This table covers 12 crystals that contain titanium. The columns give maximum atomic spin moments, calculated with PBE in CP2K. The structures used here come from a relaxation with LDA. That step came first. The column for mean atomic mass is not a result of the calculations. It is taken from the formula.

```
crystal,structure,max. spin moment of an atom (μB),mean atomic mass (u)
TiMnPb2O6,P4/mmm,2.8,61.32
Ba2TiMnO6,P4/mmm,2.7,47.35
Sr2TiMnO6,Fm-3m,2.6,37.40
Ca2TiMnO6,P4/mmm,2.6,27.90
TiTa2VO8,Cm,2.2,49.06
TiVPb2Se6,Pmm2,1.5,98.70
CsTiTeSe,Pmm2,1.3,96.84
TiVPb2S6,Pmm2,1.2,70.56
HfTiV2O8,Imm2,1.2,38.02
Hf2TiVO8,Pmmm,1.1,48.65
TiAlNi,Amm2,0.7,44.51
SrMg4Ti,P-6m2,0.0,38.78
```

The maximum atomic spin moment and the mean atomic mass show no clear relation in this table.